This table lists the distance to the site's neighbours and change in volume per atom of 11 point defects in crystals that contain titanium, which I calculated with PET-OMat-S+D3(BJ) in UPET.

<table>
<tr><th>crystal</th><th>crystal structure</th><th>defect</th><th>mean distance to neighbours (Å)</th><th>change in volume (%)</th></tr>
<tr><td>PbTiO3</td><td>P4mm</td><td>Ba-doped, cell of 30 atoms</td><td>2.779</td><td>0.03</td></tr>
<tr><td>Hf2TiS6</td><td>P-3m1</td><td>25% In</td><td>2.597</td><td>0.51</td></tr>
<tr><td>HfTi3O8</td><td>P2/m</td><td>12.5% Cl</td><td>2.486</td><td>8.75</td></tr>
<tr><td>Mg2Ti3O8</td><td>P6_3mc</td><td>Ag-doped, cell of 26 atoms</td><td>2.122</td><td>3.34</td></tr>
<tr><td>Ba2HfTiO6</td><td>Amm2</td><td>16.7% N</td><td>2.095</td><td>1.52</td></tr>
<tr><td>TiO2</td><td>I4_1/amd</td><td>H-doped, cell of 30 atoms</td><td>2.046</td><td>0.01</td></tr>
<tr><td>Li2Ti6O13</td><td>C2/m</td><td>7.69% N</td><td>2.034</td><td>0.63</td></tr>
<tr><td>BaTiO3</td><td>R3m</td><td>Fe-doped, cell of 35 atoms</td><td>1.999</td><td>−0.43</td></tr>
<tr><td>HfTiO4</td><td>P-42_1m</td><td>V-doped, cell of 24 atoms</td><td>1.975</td><td>−0.38</td></tr>
<tr><td>TiSiO4</td><td>Pnc2</td><td>V-doped, cell of 24 atoms</td><td>1.948</td><td>−0.24</td></tr>
<tr><td>TiSiC2</td><td>P3m1</td><td>25% V, +2% biaxial strain in the (0001) plane</td><td>1.937</td><td>−0.53</td></tr>
</table>

In this table HfTi3O8 with 12.5% Cl reaches the largest change in volume per atom, 8.75 %, while TiSiC2 with 25% V has the smallest change in volume per atom, −0.53 %. I see a tendency for crystals with a larger change in volume per atom to have a larger distance to the site's neighbours too, with some exceptions. Ag-doped Mg2Ti3O8 has a larger change in volume per atom than Ba-doped PbTiO3 (3.34 % against 0.03 %), yet its distance to the site's neighbours is smaller (2.122 Å against 2.779 Å).